# The outward shift of the neighbours and maximum shift of a host atom of gallium vacancies

Each row of the table is one of 11 gallium vacancies. The columns give the outward shift of the neighbours and maximum shift of a host atom from PET-MAD-S 1.6 calculations. UPET 0.3.1 was used for all of them.

```
crystal      crystal structure                                                                                defect  mean outward shift of neighbours (Å)  max. shift of a host atom (Å)
Th2Ga                   I4/mcm                                                          Ga vacancy, cell of 23 atoms                                   0.0                           0.09
AlGa                      C2/m                                                          Ga vacancy, cell of 35 atoms                                  -0.1                           0.18
AlGaPN                    Pmm2                                                          Ga vacancy, cell of 31 atoms                                  -0.1                           0.55
AlGaCu2Se4                 I-4                                                          Ga vacancy, cell of 39 atoms                                  -0.1                           0.14
Ti5Ga4                P6_3/mcm                                            Ga vacancy (8-fold site), cell of 35 atoms                                  -0.2                           0.27
Ga4As3P                    R3m  Ga vacancy (site 2 of 4), −0.5% biaxial strain in the (0001) plane, cell of 31 atoms                                  -0.2                           0.24
Ga5BAs6                   Pmm2                                            Ga vacancy (site 3 of 3), cell of 23 atoms                                  -0.2                           0.26
Ga5InAs6                  P31m                                            Ga vacancy (site 2 of 2), cell of 35 atoms                                  -0.2                           0.24
Ga2SbAs                   P3m1                                  Ga vacancy (next to 1 As and 3 Sb), cell of 35 atoms                                  -0.3                           0.38
Al2Ga4Sb3P3              P-4m2                                            Ga vacancy (site 1 of 2), cell of 23 atoms                                  -0.3                           0.82
YGa3Pt                   I-4m2                                            Ga vacancy (4-fold site), cell of 24 atoms                                  -0.6                           0.57
```

The maximum shift of a host atom and the outward shift of the neighbours tend to move in opposite directions. A larger maximum shift of a host atom mostly comes with a smaller outward shift of the neighbours. One exception is the Ga vacancy in AlGaPN against the Ga vacancy in Ga4As3P. The Ga vacancy in AlGaPN has the larger maximum shift of a host atom (0.55 Å against 0.24 Å). Yet its outward shift of the neighbours is larger: -0.1 Å against -0.2 Å. The Ga vacancy in Al2Ga4Sb3P3 has the largest maximum shift of a host atom here, 0.82 Å. The Ga vacancy in Th2Ga has the smallest, 0.09 Å. Split the table into two groups. The 3 crystals that contain phosphorus average 0.54 Å in maximum shift of a host atom. The rest average 0.27 Å.